### Crystals of space group Cmmm: densities of states near the Fermi level

I calculated the densities of states near the Fermi level of 9 crystals of space group Cmmm with PBE+rVV10L in VASP, and the table below lists the results. I used structures relaxed beforehand with PBE. Unlike the other columns, the mean atomic mass is not computed but read off the formula.

```
crystal	DOS within 0.2 eV of the Fermi level (states/eV per atom)	mean atomic mass (u)
TiW	1.41	115.85
FeCo	1.09	57.39
TaW	0.77	182.39
TaMo	0.73	138.45
LaGa2Pd	0.63	96.19
WMo	0.54	139.90
TaRe	0.53	183.58
TiW5	0.49	161.18
TaW5	0.38	183.36
```

As a rough rule, a higher density of states near the Fermi level comes with a lower mean atomic mass in these crystals. Compare TaW and LaGa2Pd. The density of states near the Fermi level of TaW is higher (0.77 states/eV per atom against 0.63 states/eV per atom), and still its mean atomic mass is higher (182.39 u against 96.19 u). TiW has the highest density of states near the Fermi level in the table (1.41 states/eV per atom), and TaW5 has the lowest density of states near the Fermi level (0.38 states/eV per atom).